Let's start with the table. It has 6 crystals with the Heusler structure, and the lattice parameter a, density and elastic constant C44 for each come from calculations with LDA in CP2K 2026.2.

```
crystal  a (Å)  density (g/cm³)  C44 (GPa)
LaTlHg2   7.37             12.3      24.35
LaCdHg2   7.24             11.4      24.46
LaZnHg2   7.13             11.1       2.62
YCu2Pb    6.56              9.9      43.98
TiZnNi2   5.73              8.2     105.34
ZnNi2Ge   5.67              9.3      84.62
```

- For elastic constant C44, the two ends are TiZnNi2 at 105.34 GPa and LaZnHg2 at 2.62 GPa.
- If you sort by density, the elastic constant C44 mostly goes down, so a higher density tends to come with a lower elastic constant C44.
- Against the trend, LaTlHg2 has a higher density than LaZnHg2, 12.3 g/cm³ against 11.1 g/cm³, and an elastic constant C44 that is higher, 24.35 GPa against 2.62 GPa.